Calculations with PBE, run in the unnamed code, provide the effective electron mass and Debye temperature of the 12 crystals that contain zinc listed below. The mean atomic mass given in the table is derived from the composition rather than from the calculations.

| crystal | structure | mean atomic mass (u) | electron mass (mₑ) | elastic Debye temperature (K) |
|---|---|---|---|---|
| ZnCd3SeS3 | Amm2 | 72 | 0.109 | 229.91 |
| Zn2SiGeAs4 | I-4 | 66 | 0.032 | 333.99 |
| MgZn2Cd2S5 | R3m | 54 | 0.170 | 278.71 |
| MgZnCd2S3O | Pm | 53 | 0.182 | 237.78 |
| MgZnCd2O4 | Amm2 | 47 | 0.157 | 296.89 |
| SrZnO2 | Pnma | 46 | 0.305 | 415.42 |
| Li4Zn4As3P | P-43m | 45 | 0.065 | 397.55 |
| ZnO | P6_3mc | 41 | 0.126 | 397.89 |
| NbVZnCdO7 | P1 | 39 | 1.834 | 338.72 |
| Li4Zn4AsP3 | P-43m | 38 | 0.258 | 455.80 |
| ZnSiN2 | P2_1/c | 30 | 0.319 | 651.94 |
| MgZnSiGeO6 | R3 | 29 | 0.325 | 647.85 |

- At the upper end of the range of Debye temperatures stands ZnSiN2 with 651.94 K, and at the lower end ZnCd3SeS3 with 229.91 K.
- As a rule, those crystals whose mean atomic mass is higher have a Debye temperature that is lower.
- Not every pair follows the trend. SrZnO2, whose mean atomic mass is higher than that of NbVZnCdO7 (46 u versus 39 u), has a Debye temperature of 415.42 K, which is higher than the 338.72 K found for NbVZnCdO7.
- The 3 crystals that contain silicon have a mean Debye temperature of 544.59 K, compared with 338.74 K for the others.